### Crystals of the CdI2 type that contain nickel and their formation energy, density of states near the Fermi level and lattice parameter c

Let's start with the table. It has 9 crystals of the CdI2 type that contain nickel, and the formation energy, density of states near the Fermi level and lattice parameter c for each come from calculations with PBE in VASP 6.6.1.

```
crystal	formation energy (eV/atom)	DOS within 0.2 eV of the Fermi level (states/eV per atom)	c (Å)
Fe2Ni	0.0458	0.961	6.2724
Ni2Pt	-0.0053	1.593	6.2660
Ni2Pd	0.0667	1.693	6.2580
Ni2Rh	0.0567	1.524	6.2303
Ni2Cu	0.0209	1.380	6.1783
Al2Ni	-0.3147	0.427	6.0971
NiGe2	-0.0285	0.394	5.5085
NiTe2	-0.2226	0.570	5.3325
NiSi2	-0.1330	0.299	5.3293
```

- Among these crystals, Ni2Pd has the highest formation energy, 0.0667 eV/atom, while Al2Ni has the lowest, -0.3147 eV/atom.
- There's a tendency here. Where the density of states near the Fermi level is higher, the formation energy is usually higher as well.
- Not every crystal fits, though. Ni2Pt has a density of states near the Fermi level of 1.593 states/eV per atom against 0.961 states/eV per atom for Fe2Ni, but its formation energy, at -0.0053 eV/atom, is lower than the 0.0458 eV/atom of Fe2Ni.
- There is another exception in Al2Ni and NiSi2. Of the two, Al2Ni has the higher density of states near the Fermi level, 0.427 states/eV per atom against 0.299 states/eV per atom, yet its formation energy is lower than that of NiSi2: -0.3147 eV/atom compared with -0.1330 eV/atom.